Data brief: density, maximum atomic spin moment, lattice parameter a and degree of spin polarisation near the Fermi level of crystals with the Heusler structure

This brief records the density, maximum atomic spin moment, lattice parameter a and degree of spin polarisation near the Fermi level calculated for 15 crystals with the Heusler structure. All values came from PBEsol calculations run in GPAW.

```
crystal  density (g/cm³)  max. spin moment of an atom (μB)  a (Å)  degree of spin polarisation (%)
NiRh2Sn            11.11                              0.60   6.12                            69.33
NiPt2Ru            16.45                              1.13   6.06                            17.82
Ru2ReSi            12.78                              0.39   6.00                            20.14
InCo2Ge             9.52                              0.67   5.97                            18.28
CdNi2Ru            10.39                              1.15   5.96                            56.54
NbMn2Al             7.29                              1.14   5.94                            93.08
Al2CoPt             9.85                              0.85   5.92                            15.71
MnRu2Si             9.43                              2.79   5.86                            94.63
Mn2AlW             10.66                              0.57   5.85                            61.37
Co2WSi             11.54                              0.39   5.75                            47.31
VAlCo2              7.03                              0.88   5.70                            82.93
MnFe2Ge             8.88                              2.47   5.64                            94.42
Fe2CoNi             8.57                              2.69   5.62                            79.69
CrFe2Si             7.47                              1.36   5.55                            98.19
MnBe2Co             6.00                              2.55   5.27                            27.48
```

The highest density in the table belonged to NiPt2Ru (16.45 g/cm³), the lowest to MnBe2Co (6.00 g/cm³). A larger lattice parameter a tended to go with a higher density. Against this, InCo2Ge had a larger lattice parameter a than Co2WSi (5.97 Å and 5.75 Å), while its density was lower (9.52 g/cm³ and 11.54 g/cm³). Averaged over the 4 crystals that contain ruthenium, the density was 12.26 g/cm³, against 8.90 g/cm³ for the rest.